The distance to the site's neighbours and substitution energy of 11 scandium-doped crystals follow. They were calculated with UPET, using PET-OMat-S.

| crystal | crystal structure | defect | mean distance to neighbours (Å) | substitution energy (eV) |
|---|---|---|---|---|
| CaPtSi3 | I4mm | Sc-doped, cell of 25 atoms | 3.241 | 0.415 |
| Zr3Hf | P6_3/mmc | Sc-doped, cell of 24 atoms | 3.215 | −0.181 |
| Nb | bcc | Sc-doped, cell of 32 atoms | 2.944 | 0.661 |
| Zr2AlRh4Pb | R-3m | Sc-doped, cell of 32 atoms | 2.760 | −0.322 |
| YCI | – | Sc-doped, sheet, cell of 24 atoms | 2.513 | 0.457 |
| TiB2 | P6/mmm | Sc-doped, cell of 24 atoms | 2.420 | 0.649 |
| CaAl2O4 | P2_1/m | Sc-doped, cell of 28 atoms | 2.371 | 1.447 |
| LiTaO3 | R3c | Sc-doped, cell of 40 atoms | 2.149 | −0.472 |
| KLaHf2O6 | I-42m | Sc-doped, cell of 40 atoms | 2.088 | 1.136 |
| GaInN2 | P3m1 | Sc-doped, cell of 36 atoms | 2.083 | −3.453 |
| AlBN2 | P3m1 | Sc-doped, −2% biaxial strain in the (0001) plane, cell of 32 atoms | 1.953 | 1.889 |

Of all entries, Sc-doped CaPtSi3 has the largest distance to the site's neighbours: 3.241 Å. At the other end is Sc-doped AlBN2, with 1.953 Å. There is no clear link between the distance to the site's neighbours and the substitution energy in these data. Crystals that contain oxygen: 3 entries, mean distance to the site's neighbours 2.203 Å. All others: mean distance to the site's neighbours 2.641 Å.